**Elastic constant C11 and Young's modulus: values for crystals of space group P-3m1 that contain germanium**

The table below gives the elastic constant C11 and Young's modulus of 9 crystals of space group P-3m1 that contain germanium, all calculated with PBEsol in VASP.

| crystal | C11 (GPa) | Young's modulus (GPa) |
|---|---|---|
| Ti3MoGe2 | 235 | 123 |
| SiGe5 | 150 | 127 |
| GeSn2S3 | 112 | 96 |
| Mg2GeO4 | 174 | 161 |
| Si2Ge | 172 | 144 |
| GeSn | 72 | 55 |
| Ge2PbTe3 | 100 | 92 |
| Ge3SeS2 | 136 | 125 |
| CuAuGe2 | 133 | 80 |

As a rule, though not without exceptions, the crystals whose Young's modulus is higher also have the higher elastic constant C11. Compared with Ti3MoGe2, SiGe5 has the higher Young's modulus (127 GPa against 123 GPa) and yet the lower elastic constant C11 (150 GPa against 235 GPa).